# Table of volume per atom, density and band gap, crystals that contain lithium

The table below lists the volume per atom, density and band gap of 10 crystals that contain lithium, calculated with RPBE in GPAW 26.7.0. The column for mean atomic mass requires no calculation of the kind described above. It is determined by the formula. With RPBE, calculated band gaps usually fall short of the measured ones. The calculations say nothing about whether all of these crystals can be made. Some of them have not been made and exist only as proposals.

\begin{tabular}{lrrrr}
\hline
crystal & volume per atom (Å³) & mean atomic mass (u) & density (g/cm³) & band gap (eV) \\
\hline
Li2TaNbO6 (R3) & 11.22 & 38.37 & 5.680 & 3.522 \\
LiAl (Fd-3m) & 16.54 & 16.96 & 1.703 & 0.000 \\
LiNbO3 (Cmcm) & 14.87 & 29.57 & 3.302 & 3.475 \\
Li4Zn4AsP3 (P-43m) & 16.92 & 38.09 & 3.740 & 1.116 \\
Li3Al2 (R-3m) & 16.73 & 14.96 & 1.485 & 0.000 \\
SrLi2HfGe2 (P-62m) & 21.29 & 70.88 & 5.529 & 0.000 \\
Li4Zn4As3P (P-43m) & 17.89 & 45.42 & 4.215 & 0.691 \\
LiNbO3 (P4/mbm) & 11.73 & 29.57 & 4.187 & 1.752 \\
Li3Sb (P6\_3/mmc) & 20.50 & 35.65 & 2.887 & 0.615 \\
LiSi2 (CdI2 type) & 19.13 & 21.04 & 1.826 & 0.000 \\
\hline
\end{tabular}

The density ranges from 1.485 g/cm³ for Li3Al2 to 5.680 g/cm³ for Li2TaNbO6. In most cases, a crystal with a higher mean atomic mass also has a higher density. The tendency does not hold for Li3Sb and LiNbO3 (P4/mbm). Although the mean atomic mass of Li3Sb is higher (35.65 u, compared with 29.57 u), its density of 2.887 g/cm³ is lower than the 4.187 g/cm³ of LiNbO3 (P4/mbm). Density follows from the mean atomic mass and the volume per atom. For Li3Sb the larger volume per atom, 20.50 Å³ against 11.73 Å³ for LiNbO3 (P4/mbm), more than compensates for its heavier atoms, so Li3Sb is the less dense. Averaged over the 3 crystals that contain niobium, the density is 4.390 g/cm³. For the others the average is 3.055 g/cm³. Although the mean atomic mass is almost identical for Li2TaNbO6 and Li4Zn4AsP3, at 38.37 u and 38.09 u, their density differs markedly: 5.680 g/cm³ against 3.740 g/cm³.